**The lattice parameter a and band gap of crystals of space group P4mm**

For this report, the lattice parameter a and band gap of 8 crystals of space group P4mm were calculated with LDA+U using SIESTA, and the results are collected in the following table.

```
crystal      a (Å)  band gap (eV)
CaTiPb2O6   3.9172           0.88
Ti2SnPb3O9  3.9586           1.97
HfTi2Pb3O9  3.9646           1.93
ZrTi2Pb3O9  3.9654           1.91
HfTiPb2O6   3.9935           2.00
CaHfPb2O6   4.0547           1.05
CaZrPb2O6   4.0742           1.01
ZrTiSn2O6   5.5637           1.50
```

In this table, the band gap and the lattice parameter a do not seem to be related in any clear way. When only one element is changed down a group, as in CaTiPb2O6 3.9172 Å, CaZrPb2O6 4.0742 Å, CaHfPb2O6 4.0547 Å, the lattice parameter a goes up at some steps and down at others.